# Results for films that contain nitrogen: minimum direct gap and electron affinity

For 6 films that contain nitrogen, the minimum direct gap and electron affinity were calculated with PBEsol+D3, using SIESTA, and are collected in the table. The geometries used here were obtained from an earlier relaxation with PBE.

| crystal | crystal structure | film | minimum direct gap (eV) | electron affinity (eV) |
|---|---|---|---|---|
| Sn3N4(0001) | P6_3/m | 3.5 Å | 1.33 | 4.817 |
| AlGa5N6(10-10) | P31m | 14.4 Å | 1.99 | 3.892 |
| Si3N4(0001) | P6_3/m | 7.3 Å | 1.72 | 4.024 |
| AlN(110) | zinc blende | 6.2 Å | 2.69 | 3.330 |
| InAlN2(11-20) | R3m | 8.3 Å | 0.79 | 4.311 |
| InN(11-20) | wurtzite | 9.0 Å | 0.44 | 4.892 |

- Crystals with a larger electron affinity mostly have a smaller minimum direct gap.
- One exception is given by Sn3N4(0001) and InAlN2(11-20), with values of electron affinity of 4.817 eV and 4.311 eV and values of minimum direct gap of 1.33 eV and 0.79 eV. Here the crystal with the larger electron affinity, Sn3N4(0001), has the larger minimum direct gap.
- Among the listed crystals, 3 contain aluminium. Their mean electron affinity is 3.844 eV, compared with 4.578 eV for the rest.
- At the top of the range in electron affinity stands InN(11-20) with 4.892 eV. At the bottom stands AlN(110) with 3.330 eV.